**Single layers compared by electron affinity, minimum direct gap, mean nearest-neighbour distance and ionisation energy**

Below are electron affinity, minimum direct gap, mean nearest-neighbour distance and ionisation energy for 7 single layers. All values come from revPBE calculations run in SIESTA.

| crystal | electron affinity (eV) | minimum direct gap (eV) | mean nearest-neighbour distance (Å) | ionisation energy (eV) |
|---|---|---|---|---|
| MoTe2 | 3.74 | 0.972 | 2.774 | 4.7 |
| MoSe2 | 3.89 | 1.362 | 2.581 | 5.2 |
| SbBrO | 4.71 | 1.880 | 2.532 | 6.4 |
| MoS2 | 4.20 | 1.634 | 2.430 | 5.7 |
| ZrBrN | 4.53 | 1.988 | 2.423 | 6.1 |
| PtO2 | 5.44 | 2.108 | 2.063 | 7.1 |
| MoO2 | 5.74 | 1.687 | 2.051 | 6.6 |

MoTe2 and MoO2 mark the two ends of the range in mean nearest-neighbour distance, with 2.774 Å and 2.051 Å. A larger mean nearest-neighbour distance tends to come with a smaller electron affinity. Compare SbBrO and MoS2. With 2.532 Å, the mean nearest-neighbour distance of SbBrO is larger than the 2.430 Å of MoS2, yet its electron affinity, 4.71 eV, is larger than 4.20 eV.